# Density of states near the Fermi level, surface energy and work function of films with (001) faces that contain palladium from calculation

We calculated the density of states near the Fermi level, surface energy and work function of 14 films with (001) faces that contain palladium with PBEsol in Quantum ESPRESSO, and the table collects the results.

```
crystal        crystal structure    film  DOS within 0.2 eV of the Fermi level (states/eV per atom)  surface energy (J/m²)  work function (eV)
PdSn(001)                   Pnma   6.3 Å                                                      0.523                    1.1               4.318
TiPdSi2(001)              P2_1/m  13.7 Å                                                      0.556                    2.1               4.946
CoPdSi2(001)                P2_1  13.8 Å                                                      0.445                    1.5               4.915
AuPd(001)                   P2/m   4.6 Å                                                      0.910                    1.4               5.485
Ni2Pd(001)                  C2/c   8.4 Å                                                      1.653                    1.9               5.183
PdSbSe(001)                P2_13   9.5 Å                                                      0.410                    0.6               4.749
CoPd(001)                   C2/m  17.5 Å                                                      1.195                    2.1               4.886
NiPdSi2(001)              P2_1/m   5.8 Å                                                      0.543                    1.9               4.632
PdSb2(001)                  Pa-3  12.9 Å                                                      0.314                    0.7               4.519
Pd(001)                      fcc  17.4 Å                                                      2.163                    1.9               5.221
Ni4Pd(001)                  C2/m  10.6 Å                                                      1.737                    2.8               4.761
CoPdSiGe(001)               P2_1  14.1 Å                                                      0.472                    1.1               4.718
Ba2PdO3(001)                Immm  19.8 Å                                                      0.137                    0.5               2.294
Al6Ni5Pd(001)               C2/m   6.1 Å                                                      0.567                    1.8               4.782
```

Pd(001) has the highest density of states near the Fermi level in the table, 2.163 states/eV per atom, and Ba2PdO3(001) the lowest, 0.137 states/eV per atom. The density of states near the Fermi level and the surface energy tend to rise together: a higher density of states near the Fermi level usually means a higher surface energy.

For AuPd(001) and NiPdSi2(001), the density of states near the Fermi level is 0.910 states/eV per atom and 0.543 states/eV per atom, and the surface energy is 1.4 J/m² and 1.9 J/m². Here the crystal with the higher density of states near the Fermi level has the lower surface energy, against the tendency. A second case of this kind involves Ni2Pd(001) and TiPdSi2(001). Here Ni2Pd(001) has the higher density of states near the Fermi level (1.653 states/eV per atom versus 0.556 states/eV per atom), and still the surface energy of Ni2Pd(001), 1.9 J/m², is lower than that of TiPdSi2(001), 2.1 J/m².